Below are calculated values of the mean nearest-neighbour distance, bulk modulus and transverse speed of sound for 15 crystals that contain sulfur, obtained with PBEsol in VASP.

\begin{tabular}{lrrr}
\hline
crystal & mean nearest-neighbour distance (Å) & bulk modulus (GPa) & transverse speed of sound (km/s) \\
\hline
ZrS (NiAs type) & 2.6145 & 153.57 & 3.9 \\
NbSF2 (P4/mmm) & 2.1040 & 109.89 & 3.6 \\
Zn4S3O (P-43m) & 2.1397 & 89.80 & 2.8 \\
Ga2SiS (I-42d) & 2.3866 & 67.00 & 3.1 \\
MgZn2Cd3S6 (C2) & 2.4094 & 65.98 & 2.3 \\
Zn5TeSeS3 (Imm2) & 2.3866 & 65.66 & 2.5 \\
ZnCd2HgS4 (P-4m2) & 2.4585 & 64.93 & 1.9 \\
MgS (R3m) & 2.4449 & 58.37 & 2.9 \\
Sn4TeSeS6 (R3m) & 2.6166 & 38.62 & 2.2 \\
CuAg2SeC3S2N3 (Cm) & 1.5263 & 37.94 & 1.6 \\
Al2Se2S (Imm2) & 2.2865 & 30.86 & 2.4 \\
KLiS (P4/nmm) & 2.7271 & 30.53 & 3.1 \\
HgPb2TeS2 (P3m1) & 2.7355 & 27.07 & 1.0 \\
InAsS4 (I-4) & 2.2369 & 18.06 & 1.7 \\
Cs4SnS4 (P-43m) & 2.8881 & 14.98 & 1.4 \\
\hline
\end{tabular}

- At one end of the range sits ZrS, whose bulk modulus is 153.57 GPa, and at the other end sits Cs4SnS4, with 14.98 GPa.
- The transverse speed of sound tends to follow the bulk modulus, being higher for most crystals whose bulk modulus is higher.
- MgZn2Cd3S6 and KLiS run against this tendency. Although the bulk modulus of MgZn2Cd3S6 is higher, 65.98 GPa as against 30.53 GPa, its transverse speed of sound (2.3 km/s) is lower than that of KLiS (3.1 km/s).
- A further case is ZnCd2HgS4 compared with Al2Se2S: the bulk modulus of ZnCd2HgS4 is higher (64.93 GPa against 30.86 GPa), and still its transverse speed of sound of 1.9 km/s is lower than the 2.4 km/s found for Al2Se2S.